Calculated mean nearest-neighbour distance and density of crystals that contain tungsten

We calculate the mean nearest-neighbour distance and density of 10 crystals that contain tungsten with MACE-MPA-0, using MACE, and collect the values in the table below. The mean atomic mass in the table follows from the formula and is not a calculated result.

| crystal | structure | mean nearest-neighbour distance (Å) | mean atomic mass (u) | density (g/cm³) |
|---|---|---|---|---|
| AlWAs2 | P3m1 | 2.60 | 90.2 | 8.30 |
| AgW | CsCl type | 2.79 | 145.9 | 14.48 |
| CrW2As2C | Amm2 | 2.34 | 96.9 | 11.51 |
| WTeO6 | Fm-3m | 1.91 | 50.9 | 6.00 |
| WB2 | P6_3/mmc | 1.94 | 68.5 | 12.21 |
| TiAl2W | Pmmm | 2.69 | 71.4 | 7.65 |
| Ta2Al9W | Fmmm | 2.64 | 65.7 | 7.30 |
| Mg2WMoH4O10 | P1 | 1.56 | 27.4 | 3.62 |
| W4Si7Ge | Pm | 2.60 | 83.7 | 10.14 |
| WMoO6 | P2_1/m | 1.85 | 47.0 | 5.35 |

The largest mean nearest-neighbour distance belongs to AgW (2.79 Å), the smallest to Mg2WMoH4O10 (1.56 Å). Where the mean atomic mass is higher, the mean nearest-neighbour distance is mostly larger too. CrW2As2C departs from this tendency: its mean atomic mass is higher than that of TiAl2W (96.9 u against 71.4 u), yet its mean nearest-neighbour distance is smaller (2.34 Å against 2.69 Å).